**Films that contain aluminium: surface energy, mean nearest-neighbour distance and work function**

For 9 films that contain aluminium, the table gives the surface energy, mean nearest-neighbour distance and work function that r2SCAN calculations in the unnamed plane-wave code yield.

| crystal | crystal structure | film | surface energy (J/m²) | mean nearest-neighbour distance (Å) | work function (eV) |
|---|---|---|---|---|---|
| AlAg8(001) | I4/mmm | 4.1 Å | 1.0 | 2.77 | 4.310 |
| Al3Ag(11-20) | P-6m2 | 13.0 Å | 1.0 | 2.75 | 4.282 |
| TiAl3(100) | I4/mmm | 7.8 Å | 1.9 | 2.74 | 4.419 |
| Al4Cu3(100) | C2/m | 8.7 Å | 1.1 | 2.56 | 4.391 |
| TaAlCu2(110) | P4/mmm | 8.1 Å | 2.0 | 2.53 | 4.412 |
| Al3CoRu2(100) | Cmmm | 6.2 Å | 2.5 | 2.51 | 4.769 |
| Al2Cu(100) | I4/mcm | 9.1 Å | 1.5 | 2.46 | 4.245 |
| Al2NiRu(110) | P4/mmm | 4.2 Å | 2.3 | 2.46 | 4.834 |
| V2AlC(10-10) | P6_3/mmc | 5.0 Å | 3.0 | 2.15 | 4.322 |

When we move to crystals whose surface energy is higher, the mean nearest-neighbour distance mostly becomes smaller. Compare TaAlCu2(110) with Al2Cu(100): the surface energy is 2.0 J/m² for TaAlCu2(110) and 1.5 J/m² for Al2Cu(100), while the mean nearest-neighbour distance is 2.53 Å and 2.46 Å. So the crystal with the higher surface energy here has the larger mean nearest-neighbour distance.